Using VASP 6.6.1, the defect formation energy and outward shift of the neighbours were calculated at the PBE level for 11 point defects in crystals that contain indium, and the values are summarised in the following table.

| crystal | crystal structure | defect | defect formation energy (eV) | mean outward shift of neighbours (Å) |
|---|---|---|---|---|
| AlInSbAs | Pmm2 | In-on-Al antisite, cell of 32 atoms | 0.258 | 0.14 |
| Al2In3P5 | Imm2 | Al vacancy, cell of 29 atoms | 4.833 | −0.06 |
| Al4InCuS8 | R3m | S vacancy (next to 3 Al and 1 In), cell of 27 atoms | 2.812 | −0.12 |
| Ga3In2As5 | R3m | In-on-Ga antisite (site 1 of 3), cell of 30 atoms | 0.172 | 0.13 |
| Al2In2Sb3As | Pmm2 | As-on-Sb antisite (site 1 of 2), cell of 32 atoms | −0.357 | −0.14 |
| GaIn3As4 | P-43m | As-on-In antisite, cell of 32 atoms | 1.524 | −0.03 |
| AlInCdO4 | R3m | O vacancy (site 3 of 4), cell of 27 atoms | 5.205 | 0.19 |
| AlGaIn2Sb4 | P3m1 | Sb-on-Ga antisite, cell of 32 atoms | 1.281 | 0.22 |
| ScInN2 | P3m1 | N vacancy (site 4 of 6), cell of 35 atoms | 3.801 | 0.10 |
| Ga2In3Sb2As3 | R3m | In-on-Sb antisite (next to 3 Ga and 1 In), cell of 30 atoms | 1.455 | −0.03 |
| Al3Ga2InN6 | Cm | In-on-Al antisite (site 3 of 3), cell of 36 atoms | 3.355 | 0.21 |

The Sb-on-Ga antisite in AlGaIn2Sb4 shows the largest outward shift of the neighbours (0.22 Å) and the As-on-Sb antisite in Al2In2Sb3As the smallest (−0.14 Å). For the crystals in the table, the outward shift of the neighbours and the defect formation energy appear to be unrelated.